**Mean nearest-neighbour distance, maximum atomic spin moment and density for a set of crystals of space group R-3m**

In the following table, 18 crystals of space group R-3m are compared by their mean nearest-neighbour distance, maximum atomic spin moment and density, each value calculated with PBE in VASP.

```
crystal,mean nearest-neighbour distance (Å),max. spin moment of an atom (μB),density (g/cm³)
MnCuSe2,2.6246,3.921,6.34
TiOF,2.1089,0.915,4.42
NaRuO2,2.1700,0.847,5.83
GdInN2,2.4199,6.754,8.75
Li4FeCo3O8,1.9797,0.977,4.89
NaCrTe2,2.8900,3.093,5.15
Eu2TeO,2.7862,6.600,7.72
Nb6Fe7,2.5650,1.413,8.65
Ni2SO,2.2054,0.847,6.16
MnCdSe2,2.7607,4.255,6.19
Ni3Pd2,2.5612,0.777,10.01
MnW,2.6520,1.685,13.94
La2Al3Fe,2.9627,2.427,5.38
Zn12WMo,2.7253,0.126,7.71
FeNiO2,2.1158,3.399,6.41
Mn2PF,2.4269,3.812,4.45
FeO,2.1452,3.398,6.14
Mn3Co3N8,1.8559,2.193,5.87
```

Judging from these values, maximum atomic spin moment and mean nearest-neighbour distance are not related in any evident manner. GdInN2 has the largest maximum atomic spin moment in the table, 6.754 μB, and Zn12WMo the smallest maximum atomic spin moment, 0.126 μB.